## Formation energy, lattice parameter a and band gap of crystals of space group P4/nmm that contain oxygen from calculation

We calculate the formation energy, lattice parameter a and band gap of 10 crystals of space group P4/nmm that contain oxygen with PBE+D3(BJ), using the unnamed plane-wave code, and collect the results in the table below.

```
crystal    formation energy (eV/atom)   a (Å)  band gap (eV)
ZnCuSn2O4                       -1.01  3.8478          0.000
CuSnO2                          -0.84  3.8222          0.000
MgSnO2                          -1.85  3.8807          1.536
ZnHgSn2O4                       -0.93  3.8660          0.000
MoSO                            -0.89  3.2186          0.000
ZnCdSn2O4                       -1.11  3.9486          1.013
LaBiSe2O                        -1.76  4.1121          0.742
SnSO                            -0.76  3.5522          0.000
CdSnO2                          -1.04  4.0428          1.019
LiHO                            -1.61  3.5117          4.363
```

The 7 crystals that contain tin have a mean band gap of 0.510 eV. The others average 1.702 eV. In general, a higher formation energy goes with a smaller band gap in this table. Compare CdSnO2 and LaBiSe2O: the formation energy is -1.04 eV/atom for CdSnO2 and -1.76 eV/atom for LaBiSe2O, while the band gap is 1.019 eV and 0.742 eV. So CdSnO2 has the higher formation energy but a larger band gap.